Using SIESTA at the vdW-DF-cx level, we obtained the density, minimum direct gap and mean nearest-neighbour distance of 13 crystals that contain tungsten, as listed below.

```
crystal     structure  density (g/cm³)  minimum direct gap (eV)  mean nearest-neighbour distance (Å)
WO3              Cmcm            6.833                     1.21                                 1.82
ZnWO4            P2/c            7.811                     2.80                                 1.89
WMoS4              Cm            6.383                     1.58                                 2.41
WMo3Se2S6        Pmm2            6.182                     1.28                                 2.43
W4Te3S5            Pm            8.607                     1.18                                 2.50
WTeS              R3m            8.946                     1.48                                 2.54
WMoSe4          P-3m1            8.029                     1.29                                 2.55
WSe2         P6_3/mmc            9.219                     1.55                                 2.56
WMoTeSe3         P3m1            8.304                     0.89                                 2.58
WMo2Te4Se2       P3m1            7.926                     0.56                                 2.68
WMoTe4          P-6m2            8.710                     0.91                                 2.74
WMoTe4          P-3m1            8.610                     0.92                                 2.74
WTe2         P6_3/mmc            9.566                     1.03                                 2.75
```

- Of all entries, WTe2 has the highest density (9.566 g/cm³) and WMo3Se2S6 the lowest (6.182 g/cm³).
- Crystals with a larger mean nearest-neighbour distance tend to have a higher density as well.
- For WMo2Te4Se2 and WTeS, the trend does not hold: the mean nearest-neighbour distance is 2.68 Å for WMo2Te4Se2 and 2.54 Å for WTeS, whereas the density is 7.926 g/cm³ and 8.946 g/cm³, respectively, so the density of WMo2Te4Se2 is lower.
- Separating the 7 crystals that contain tellurium from the rest gives mean densities of 8.667 g/cm³ and 7.409 g/cm³, respectively.